# Chlorine-doped crystals that contain germanium compared by distance to the site's neighbours and change in volume per atom

Values of distance to the site's neighbours and change in volume per atom were computed with PBEsol in the unnamed code for 14 chlorine-doped crystals that contain germanium. They are listed below.

```json
[
  {"crystal": "ThGeTe", "crystal structure": "I4/mmm", "defect": "Cl-doped, cell of 30 atoms", "mean distance to neighbours (Å)": 3.4474, "change in volume (%)": -0.83},
  {"crystal": "Ge2TeS", "crystal structure": "Cm", "defect": "Cl-doped, −2% biaxial strain in the (100) plane, cell of 36 atoms", "mean distance to neighbours (Å)": 2.8097, "change in volume (%)": 1.23},
  {"crystal": "Ge", "crystal structure": "P6_3/mmc", "defect": "Cl-doped, cell of 72 atoms", "mean distance to neighbours (Å)": 2.7371, "change in volume (%)": 0.84},
  {"crystal": "Ag2HgGeTe3S", "crystal structure": "Cm", "defect": "Cl-doped, cell of 32 atoms", "mean distance to neighbours (Å)": 2.6115, "change in volume (%)": 2.55},
  {"crystal": "GeTe2O6", "crystal structure": "P2_1/c", "defect": "Cl-doped, cell of 36 atoms", "mean distance to neighbours (Å)": 2.6105, "change in volume (%)": 3.89},
  {"crystal": "GeSnSeS3", "crystal structure": "P1", "defect": "Cl-doped, cell of 36 atoms", "mean distance to neighbours (Å)": 2.6014, "change in volume (%)": 1.33},
  {"crystal": "Cu2HgGeS4", "crystal structure": "Pmn2_1", "defect": "Cl-doped, cell of 32 atoms", "mean distance to neighbours (Å)": 2.5793, "change in volume (%)": 1.62},
  {"crystal": "Zr3GeO8", "crystal structure": "Cmmm", "defect": "Cl-doped, cell of 24 atoms", "mean distance to neighbours (Å)": 2.4786, "change in volume (%)": 4.77},
  {"crystal": "Al2Ga2GeO8", "crystal structure": "C2/m", "defect": "Cl-doped, cell of 26 atoms", "mean distance to neighbours (Å)": 2.4756, "change in volume (%)": 4.36},
  {"crystal": "GeSnO4", "crystal structure": "P2/c", "defect": "Cl-doped, cell of 24 atoms", "mean distance to neighbours (Å)": 2.3720, "change in volume (%)": 7.43},
  {"crystal": "HfGeO4", "crystal structure": "I4_1/a", "defect": "Cl-doped, cell of 24 atoms", "mean distance to neighbours (Å)": 2.3438, "change in volume (%)": 5.83},
  {"crystal": "ZrHfGe2O8", "crystal structure": "I-4", "defect": "Cl-doped, cell of 24 atoms", "mean distance to neighbours (Å)": 2.3432, "change in volume (%)": 6.12},
  {"crystal": "Sr2TiGeO6", "crystal structure": "Fm-3m", "defect": "Cl-doped, cell of 40 atoms", "mean distance to neighbours (Å)": 2.2625, "change in volume (%)": 3.81},
  {"crystal": "GeNi2O4", "crystal structure": "spinel", "defect": "Cl-doped, cell of 56 atoms", "mean distance to neighbours (Å)": 2.2612, "change in volume (%)": 2.07}
]
```

The change in volume per atom is largest for Cl-doped GeSnO4 (7.43 %) and smallest for Cl-doped ThGeTe (-0.83 %). There is a tendency for the change in volume per atom to be smaller in crystals whose distance to the site's neighbours is larger. The trend is broken by Cl-doped Zr3GeO8 and Cl-doped GeNi2O4. With 2.4786 Å, Cl-doped Zr3GeO8 has a larger distance to the site's neighbours than Cl-doped GeNi2O4 with 2.2612 Å, but the change in volume per atom of Cl-doped Zr3GeO8 (4.77 %) is larger than that of Cl-doped GeNi2O4 (2.07 %).